# Calculated shear modulus and density of crystals that contain nitrogen

The 12 crystals that contain nitrogen in the table below were calculated with MACE-MPA-0 in MACE, and for each we give the shear modulus and density.

```
crystal	structure	shear modulus (GPa)	density (g/cm³)
In4SbAsN2	P3m1	12.6	6.045
AlGa3Sb2N2	Cm	16.6	5.527
In3AsPN	P3m1	26.2	5.441
AlGa3P2N2	Cmm2	40.1	4.307
Li2NbOsN6	R-3	40.8	5.146
Zr3N4	Fd-3m	61.1	5.668
Hf2CrN3	C2/m	87.8	11.680
Zr3Hf3C2N2	R32	101.0	9.761
Ti2NbN3	Immm	128.7	6.400
Ta3W2N5	Amm2	148.6	15.621
NbMo3C2N2	P3m1	150.9	8.556
Ta2NbN3	Amm2	171.3	12.628
```

Crystals with a higher shear modulus mostly show a higher density too, although not every pair need follow this. Li2NbOsN6 and In4SbAsN2 run against this pattern. Li2NbOsN6 has the higher shear modulus (40.8 GPa vs. 12.6 GPa), and still its density, 5.146 g/cm³, is lower than the 6.045 g/cm³ found for In4SbAsN2. For Ta3W2N5 and NbMo3C2N2 the shear modulus is nearly the same, 148.6 GPa and 150.9 GPa, whereas the density differs clearly: 15.621 g/cm³ for Ta3W2N5 and 8.556 g/cm³ for NbMo3C2N2.